For 14 crystals that contain iodine, the minimum optical phonon frequency, longitudinal speed of sound and bulk modulus are given in the following table. The values were obtained from calculations with MACE-MPA-0 in MACE.

| crystal | structure | min. optical phonon at Γ (cm⁻¹) | longitudinal speed of sound (km/s) | bulk modulus (GPa) |
|---|---|---|---|---|
| CsKI2 | P-3m1 | 42.76 | 2.2 | 9.7 |
| Cs2IBr | P4/mmm | 31.28 | 2.1 | 11.0 |
| CsIBr2 | R-3m | 47.14 | 2.0 | 11.1 |
| CsBaI3 | Cmcm | 20.54 | 2.1 | 11.2 |
| Cs2AuPI6 | P4/mmm | −161.84 | 2.4 | 17.3 |
| K2MnPI | Ima2 | 36.47 | 3.0 | 18.3 |
| CsGeI2Br | P4/mmm | −117.80 | 2.9 | 20.2 |
| Li6I3N | P-3m1 | 42.34 | 3.7 | 27.0 |
| CuAgIBr | R3m | 28.76 | 2.9 | 34.0 |
| LiCrAsI | P3m1 | 60.84 | 3.4 | 34.7 |
| Ca4SeCI2 | C2/m | 59.15 | 4.2 | 35.3 |
| NaYBiI | P4/mmm | 47.03 | 3.2 | 35.8 |
| MgScSe2I | I-4m2 | 50.27 | 3.7 | 37.5 |
| Y4PIO4 | C2/m | −52.00 | 5.0 | 81.3 |

When the crystals are compared in pairs, the one with the higher longitudinal speed of sound usually also has the higher bulk modulus. An exception to this tendency is formed by Li6I3N and NaYBiI. The longitudinal speed of sound of Li6I3N is higher (3.7 km/s against 3.2 km/s), yet its bulk modulus (27.0 GPa) is lower than that of NaYBiI (35.8 GPa). A second case of this kind is given by CsKI2 and CsIBr2. The longitudinal speed of sound is 2.2 km/s for CsKI2 and 2.0 km/s for CsIBr2, so it is higher for CsKI2. The bulk modulus, however, is 9.7 GPa for CsKI2 and 11.1 GPa for CsIBr2, which means that it is lower for CsKI2. The longitudinal speed of sound ranges from 2.0 km/s for CsIBr2 to 5.0 km/s for Y4PIO4. A mean longitudinal speed of sound of 2.3 km/s is found for the 6 crystals that contain caesium, and one of 3.6 km/s for all the others. Some frequencies in the table are printed with a minus sign. These are imaginary frequencies, and their presence shows that the structure cannot be stable in this form.